### Elastic constant C12, elastic constant C33 and Poisson's ratio of crystals of three elements

For 10 crystals of three elements, elastic constant C12, elastic constant C33 and Poisson's ratio were calculated with PET-OMat-S using UPET. The results are tabulated below.

| crystal | C12 (GPa) | C33 (GPa) | Poisson's ratio |
|---|---|---|---|
| Ge2Sn3Pb (P3m1) | 26 | 65 | 0.31 |
| Al3Ga4Sb7 (R3m) | 28 | 96 | 0.25 |
| Hg4Se3S (P3m1) | 36 | 70 | 0.34 |
| BaNiCu2 (R3m) | 51 | 80 | 0.32 |
| HfAlC2 (P4/mmm) | 97 | 351 | 0.25 |
| Zr3Ge3N8 (R-3m) | 145 | 322 | 0.34 |
| Ni6PdPt (P4/mmm) | 160 | 268 | 0.31 |
| Ti2CuIr (P4/mmm) | 161 | 208 | 0.35 |
| Sc3HfRu8 (R3m) | 165 | 303 | 0.38 |
| TaMo3N4 (R-3m) | 268 | 333 | 0.40 |

Crystals with a higher Poisson's ratio mostly have a higher elastic constant C12. The trend does not hold for Hg4Se3S and Ni6PdPt. With 0.34 against 0.31, the Poisson's ratio of Hg4Se3S is higher, while its elastic constant C12, 36 GPa against 160 GPa, is lower.